### Computed mean nearest-neighbour distance and band gap for films with (11-20) faces

Calculation setup: PBE, code VASP 6.6.1. The table gives mean nearest-neighbour distance and band gap for 11 films with (11-20) faces.

```
crystal	crystal structure	film	mean nearest-neighbour distance (Å)	band gap (eV)
GeSn(11-20)	NiAs type	4.1 Å	2.91	0.00
Mg2Sb3(11-20)	P-3m1	7.2 Å	2.88	0.00
AuSbTe2(11-20)	R3m	6.2 Å	2.80	0.00
AlAg(11-20)	–	9 Å, Al at the surface	2.71	0.00
Al3In2Sb4As(11-20)	R3m	6.7 Å	2.67	0.26
PdPtTe2(11-20)	R3m	8.0 Å	2.61	0.00
InP(11-20)	wurtzite	8.4 Å	2.54	1.44
Sr2SO(11-20)	R-3m	4.0 Å	2.45	2.33
LuYO3(11-20)	P-3m1	7.2 Å	2.14	2.66
NaInF4(11-20)	R-3m	5.8 Å	2.12	4.45
TiSiC2(11-20)	P3m1	8.0 Å	1.90	0.78
```

Mean nearest-neighbour distance ranges from 1.90 Å for TiSiC2(11-20) to 2.91 Å for GeSn(11-20). In most cases, the crystal with the larger band gap has the smaller mean nearest-neighbour distance. The tendency breaks for Sr2SO(11-20) and TiSiC2(11-20). Although the band gap of Sr2SO(11-20) (2.33 eV) is larger than that of TiSiC2(11-20) (0.78 eV), the mean nearest-neighbour distance of Sr2SO(11-20) (2.45 Å) is larger than that of TiSiC2(11-20) (1.90 Å).